## Films with (11-20) faces and their calculated band gap, electron affinity and mean nearest-neighbour distance

Listed here are 6 films with (11-20) faces together with their band gap, electron affinity and mean nearest-neighbour distance, which were computed with PBEsol using Quantum ESPRESSO.

<table>
<tr><th>crystal</th><th>crystal structure</th><th>film</th><th>band gap (eV)</th><th>electron affinity (eV)</th><th>mean nearest-neighbour distance (Å)</th></tr>
<tr><td>Li2Ag2BrCl3(11-20)</td><td>R3m</td><td>3.8 Å</td><td>3.038</td><td>3.39</td><td>2.37</td></tr>
<tr><td>AlBN2(11-20)</td><td>P3m1</td><td>8.6 Å</td><td>2.700</td><td>2.49</td><td>1.59</td></tr>
<tr><td>MgZnTe2(11-20)</td><td>R3m</td><td>8.8 Å</td><td>2.092</td><td>3.44</td><td>2.64</td></tr>
<tr><td>AlIn2Sb3(11-20)</td><td>P3m1</td><td>9.1 Å</td><td>0.737</td><td>3.96</td><td>2.73</td></tr>
<tr><td>In2TeC(11-20)</td><td>R3m</td><td>7.9 Å</td><td>0.686</td><td>4.18</td><td>2.32</td></tr>
<tr><td>CaIn2P2(11-20)</td><td>P6_3/mmc</td><td>4.0 Å</td><td>0.639</td><td>3.49</td><td>2.54</td></tr>
</table>

There is a general tendency for the band gap to be smaller in crystals whose electron affinity is larger. Li2Ag2BrCl3(11-20) and AlBN2(11-20) go against this: Li2Ag2BrCl3(11-20) has the larger electron affinity of the two (3.39 eV against 2.49 eV), yet its band gap is larger (3.038 eV against 2.700 eV). Among the 3 crystals that contain indium, the band gap averages 0.687 eV, whereas the others give a mean of 2.610 eV.